**Crystals with the rock-salt structure: calculated band gaps**

Calculations with B3PW91 in PySCF 2.15.1 give the band gaps listed below for 8 crystals with the rock-salt structure. The crystal structures had been relaxed with r2SCAN before these calculations. The column of mean atomic mass requires no calculation, as it is determined by the formula.

| crystal | band gap (eV) | mean atomic mass (u) |
|---|---|---|
| BaSe | 3.317 | 108.2 |
| SnTe | 0.309 | 123.2 |
| KBr | 5.946 | 59.5 |
| BaS | 3.644 | 84.7 |
| KCl | 6.932 | 37.3 |
| KI | 5.326 | 83.0 |
| PbSe | 1.131 | 143.1 |
| BaTe | 2.552 | 132.5 |

The largest band gap in the table belongs to KCl, at 6.932 eV, and the smallest to SnTe, at 0.309 eV. As a general tendency, the mean atomic mass is lower where the band gap is larger. The tendency does not hold for every pair. For PbSe, the band gap is larger than for SnTe (1.131 eV and 0.309 eV), but the mean atomic mass is higher (143.1 u and 123.2 u). For KCl 6.932 eV, KBr 5.946 eV, KI 5.326 eV, where one element is replaced by the next one down its group, the band gap decreases at each step.